# Films that contain silicon: ionisation energy and band gap

The table lists ionisation energy and band gap for 8 films that contain silicon. All values were calculated with LDA in SIESTA 5.4.2. All crystals were relaxed with PBE first.

```
crystal         crystal structure              film  ionisation energy (eV)  band gap (eV)
SiGe5(100)                  I-4m2   8.1 Å, H-capped                     4.6           0.98
Si3Sn(11-20)                  R3m  10.2 Å, H-capped                     4.7           0.95
Si2GeSn(11-20)                R3m   6.2 Å, H-capped                     4.8           1.41
MgSiN2(110)                 I-42d             4.9 Å                     5.1           1.97
SiC(110)              zinc blende  15.5 Å, H-capped                     5.2           1.63
ZnSiN2(11-20)                 R3m             9.3 Å                     5.6           1.26
Si3N4(0001)                P6_3/m             7.3 Å                     5.9           1.71
SiO2(0001)                 P3_221             7.4 Å                     8.7           3.58
```

SiO2(0001) has the largest band gap in the table, 3.58 eV. Si3Sn(11-20) has the smallest, 0.95 eV. Crystals with a larger band gap mostly have a higher ionisation energy as well. Against the trend, MgSiN2(110) has a larger band gap than ZnSiN2(11-20), 1.97 eV against 1.26 eV, and an ionisation energy that is lower, 5.1 eV against 5.6 eV.